## Results for crystals of space group P4/mmm: Drude plasma energy, mean nearest-neighbour distance and density of states near the Fermi level

Calculated values of Drude plasma energy, mean nearest-neighbour distance and density of states near the Fermi level follow for 9 crystals of space group P4/mmm. Method: PBEsol. Program: VASP 6.6.1.

| crystal | Drude plasma energy (eV) | mean nearest-neighbour distance (Å) | DOS within 0.2 eV of the Fermi level (states/eV per atom) |
|---|---|---|---|
| TaWSi4 | 3.85 | 2.631 | 0.213 |
| ZrTaC2 | 6.35 | 2.265 | 0.286 |
| Al5Ag | 9.70 | 2.822 | 0.374 |
| Ga2InCu | 10.67 | 2.871 | 0.416 |
| InBi | 7.93 | 3.400 | 0.530 |
| Ti2Ru3Mo | 4.91 | 2.616 | 0.635 |
| TaRhRu2 | 7.08 | 2.714 | 0.952 |
| AlCuRh2 | 4.78 | 2.553 | 0.993 |
| NiIr3 | 7.53 | 2.606 | 1.123 |

- As a rule, though with exceptions, a crystal with a larger mean nearest-neighbour distance here also has a higher Drude plasma energy.
- TaWSi4 and ZrTaC2 are an exception. The mean nearest-neighbour distance of TaWSi4, 2.631 Å, exceeds that of ZrTaC2, 2.265 Å, yet the Drude plasma energy of TaWSi4 is lower: 3.85 eV against 6.35 eV.
- The mean nearest-neighbour distance hardly differs between TaWSi4 and NiIr3, 2.631 Å and 2.606 Å. Their Drude plasma energy does: 3.85 eV and 7.53 eV.
- At the top of the range in Drude plasma energy stands Ga2InCu, with 10.67 eV. At the bottom stands TaWSi4, with 3.85 eV.